# Gap between filled and empty levels and maximum atomic spin moment across point defects in crystals that contain zinc

For each of 15 point defects in crystals that contain zinc, we calculated the gap between filled and empty levels and maximum atomic spin moment with HSE06, using VASP. The atomic positions and cell shapes had already been relaxed with PBEsol, not with the method used for these calculations.

| crystal | crystal structure | defect | gap between filled and empty levels (eV) | max. spin moment of an atom (μB) |
|---|---|---|---|---|
| MgZn4CdO6 | Cm | Mn-doped, cell of 24 atoms | 1.3 | 4.49 |
| MgZnO2 | I-42d | Mn-doped, +0.75% biaxial strain in the (001) plane, cell of 32 atoms | 2.4 | 4.47 |
| Mg2Zn3O5 | Imm2 | Ni-doped, cell of 30 atoms | 2.7 | 1.73 |
| TiZnO3 | R3c | 25% Al | 0.3 | 0.57 |
| ZnAl2O4 | spinel | Zn vacancy, cell of 27 atoms | 0.9 | 0.42 |
| ZnCdSnO4 | Imma | Cd-on-Sn antisite, cell of 28 atoms | 0.0 | 0.41 |
| ZnSiN2 | R3m | Zn vacancy, cell of 27 atoms | 1.1 | 0.40 |
| Mg6ZnO7 | C2/m | Mg vacancy (site 3 of 3), cell of 41 atoms | 0.8 | 0.40 |
| ZnSe | wurtzite | 5.56% Cu, +2% biaxial strain in the (0001) plane | 0.4 | 0.31 |
| ZnCd2TeSe2 | Cm | Cd vacancy (site 4 of 4), cell of 35 atoms | 0.2 | 0.25 |
| MgZn2O3 | C2/m | Zn vacancy (site 2 of 2), cell of 23 atoms | 0.0 | 0.24 |
| ZnCdTe2 | I-42d | Zn vacancy, cell of 31 atoms | 0.0 | 0.21 |
| ZnHgTeSe | R3m | Cu-doped, cell of 28 atoms | 0.0 | 0.17 |
| ZnIn2Se4 | I-4 | Sn-doped, −1% biaxial strain in the (001) plane, cell of 35 atoms | 0.1 | 0.12 |
| K4ZnP2 | R-3m | S-doped, cell of 28 atoms | 0.0 | 0.01 |

There is a general trend for the gap between filled and empty levels and the maximum atomic spin moment to rise together, although it does not hold for every crystal. The rule does not hold for every pair. Although the Cd vacancy in ZnCd2TeSe2 has the larger gap between filled and empty levels (0.2 eV, compared with 0.0 eV for the Cd-on-Sn antisite in ZnCdSnO4), its maximum atomic spin moment of 0.25 μB is smaller than the 0.41 μB of the Cd-on-Sn antisite in ZnCdSnO4. At the two ends of the maximum atomic spin moment range stand Mn-doped MgZn4CdO6, at the top with 4.49 μB, and S-doped K4ZnP2, at the bottom with 0.01 μB. If we split the table into crystals that contain magnesium and those that do not, the 5 in the first group have a mean maximum atomic spin moment of 2.27 μB and the rest a mean of 0.29 μB.